Using GPAW with HSE06@PBE, we calculated the band gaps of 10 crystals that contain hafnium. The results are tabulated here. Before the present calculations, each structure was relaxed with r2SCAN+D3(BJ). Unlike the other columns, the mean atomic mass comes from the formula alone.

| crystal | mean atomic mass (u) | band gap (eV) |
|---|---|---|
| ZrHfCl8 (P-1) | 55.33 | 5.22 |
| HfSnS4 (P-3m1) | 70.91 | 1.95 |
| HfPt2S6 (P-31m) | 84.56 | 1.92 |
| ZrHfSnS6 (P3m1) | 64.53 | 1.92 |
| ZrHf2S6 (P-3m1) | 71.17 | 1.89 |
| Hf3Se2S4 (P-1) | 91.29 | 1.71 |
| HfSeS (P2/m) | 96.51 | 1.36 |
| Hf3Se5S (R3) | 106.93 | 1.36 |
| ZrHf3Se8 (P-1) | 104.87 | 1.22 |
| ZrHfSe4 (P2/c) | 97.60 | 1.20 |

Among all entries, ZrHfCl8 has the largest band gap at 5.22 eV, while ZrHfSe4 has the smallest at 1.20 eV. Where the mean atomic mass is higher, the band gap is usually smaller. Compared with ZrHfSe4, Hf3Se5S has a higher mean atomic mass (106.93 u versus 97.60 u) and yet a larger band gap (1.36 eV versus 1.20 eV).